The table lists the effective electron mass and band gap of 11 crystals of space group R3m, calculated with WC in Quantum ESPRESSO 7.5. The structures come from a prior relaxation with PBEsol. The formula alone fixes the mean atomic mass, so it is not a calculated result. WC usually gives band gaps smaller than the measured values. Whether every one of these crystals can be made remains open, since calculations of this kind do not show it. Some exist only on paper.

| crystal | electron mass (mₑ) | band gap (eV) | mean atomic mass (u) |
|---|---|---|---|
| Si4SnC5 | 0.363 | 0.7 | 29.1 |
| B12SbP | 0.343 | 2.6 | 20.2 |
| LuScO3 | 0.898 | 3.1 | 53.6 |
| ScGaO3 | 0.277 | 2.1 | 32.5 |
| K4HgAsP | 0.273 | 0.9 | 66.1 |
| ScInO3 | 0.290 | 2.2 | 41.6 |
| MnNiAs2O6 | 0.735 | 0.6 | 35.9 |
| AlInAs2 | 0.038 | 0.4 | 72.9 |
| MgScGaO4 | 0.409 | 3.2 | 29.0 |
| MgZnSe2 | 0.127 | 1.5 | 61.9 |
| InAlSb2 | 0.028 | 0.3 | 96.3 |

A higher mean atomic mass tends to go with a smaller effective electron mass. LuScO3 breaks the pattern relative to B12SbP. Its mean atomic mass is higher (53.6 u against 20.2 u), and still its effective electron mass is larger (0.898 mₑ against 0.343 mₑ).